# Calculated maximum shift of a host atom and outward shift of the neighbours of point defects in crystals that contain silicon

For 20 point defects in crystals that contain silicon, I calculated the maximum shift of a host atom and outward shift of the neighbours with SevenNet-0, using SevenNet. The values are collected below.

| crystal | crystal structure | defect | max. shift of a host atom (Å) | mean outward shift of neighbours (Å) |
|---|---|---|---|---|
| Ti2NbSi2 | P4/mbm | Nb-on-Ti antisite, cell of 30 atoms | 0.03 | 0.02 |
| Si7Ge3 | Imm2 | Ge-on-Si antisite (site 4 of 4), cell of 30 atoms | 0.05 | 0.04 |
| SiGe5 | P3m1 | Ge-on-Si antisite, cell of 24 atoms | 0.05 | 0.04 |
| SiGe3 | P3m1 | Ge-on-Si antisite (site 1 of 3), cell of 36 atoms | 0.05 | 0.04 |
| Si3Ge | R3m | Ge-on-Si antisite (next to 4 Si), cell of 64 atoms | 0.05 | 0.05 |
| SiC | wurtzite | C vacancy, +1.5% biaxial strain in the (0001) plane, cell of 35 atoms | 0.09 | 0.04 |
| CaNi2Si2 | I4/mmm | Ni vacancy, cell of 24 atoms | 0.10 | -0.08 |
| CoNi3Si8 | Cmmm | Ni vacancy (site 2 of 2), cell of 23 atoms | 0.14 | -0.09 |
| Si2GeN4 | Pm | N vacancy (site 7 of 8), cell of 27 atoms | 0.19 | -0.13 |
| CrSi2 | P6_422 | Si vacancy, cell of 26 atoms | 0.23 | -0.05 |
| PdPt3Si4 | Pm | Pd vacancy, cell of 31 atoms | 0.23 | -0.09 |
| Si | I-43m | Si vacancy (site 3 of 4), cell of 45 atoms | 0.25 | -0.22 |
| Y2SiGeO7 | Cm | Ge-on-Si antisite, cell of 55 atoms | 0.30 | 0.11 |
| SiGe7 | Pmn2_1 | Ge vacancy (site 6 of 7), cell of 31 atoms | 0.30 | -0.29 |
| LiSiNO | Pca2_1 | Li-on-Si antisite, cell of 32 atoms | 0.32 | 0.21 |
| ZnSiN2 | R3m | N vacancy (next to 3 Si and 1 Zn), −1.2% biaxial strain in the (0001) plane, cell of 27 atoms | 0.33 | -0.16 |
| Be2SiSnN4 | I-4 | N vacancy, cell of 31 atoms | 0.42 | 0.11 |
| SiO2 | Pna2_1 | O vacancy (site 1 of 2), cell of 23 atoms | 0.71 | -0.31 |
| Si7Ge | R3m | Si vacancy (site 4 of 7), cell of 31 atoms | 0.76 | 0.27 |
| Y3SiF5 | P-62m | Y vacancy, cell of 26 atoms | 1.71 | 0.89 |

The outward shift of the neighbours does not follow the maximum shift of a host atom in any recognisable pattern here. Of the crystals listed, the Y vacancy in Y3SiF5 has the largest outward shift of the neighbours, at 0.89 Å, while the O vacancy in SiO2 has the smallest, at -0.31 Å.